For 12 crystals that contain potassium, the band gaps given here were obtained from calculations with PBEsol, performed in GPAW 26.7.0. Structural relaxation preceded these calculations and was performed with PBE. The mean atomic mass follows from the formula of each compound and is included for reference, not as a calculated result. It is well established that PBEsol usually underestimates band gaps relative to measurement.

```
crystal            structure  band gap (eV)  mean atomic mass (u)
CsK3Cd4Sb4              P2/m            0.0                 98.91
K2TaNbS6              P4/mmm            0.0                 54.44
K5Ag3                   P3m1            0.0                 64.89
KLaAl2As2                 Pm            0.2                 63.64
KCrSe2                  R-3m            0.8                 62.26
K4SeS4                 P-43m            1.4                 40.40
K2SnBr6               P4/mnc            1.5                 75.15
KTi2BiO6              P4/mmm            1.8                 43.98
K8SeS3                 Pm-3m            2.2                 40.66
KNbO3                    R3m            2.4                 36.00
KCdF3       cubic perovskite            2.9                 41.70
K2NaScF6              P4/mmm            5.0                 26.01
```

The band gap and the mean atomic mass vary largely in opposite directions: a larger band gap usually coincides with a lower mean atomic mass. K2SnBr6 and K2TaNbS6 do not follow the tendency. The band gap is 1.5 eV for K2SnBr6 and 0.0 eV for K2TaNbS6, so larger for K2SnBr6, while the mean atomic mass of K2SnBr6 (75.15 u) is higher than that of K2TaNbS6 (54.44 u). Another exception concerns KTi2BiO6, whose band gap of 1.8 eV is larger than the 1.4 eV of K4SeS4, while its mean atomic mass of 43.98 u is nonetheless higher than the 40.40 u of K4SeS4.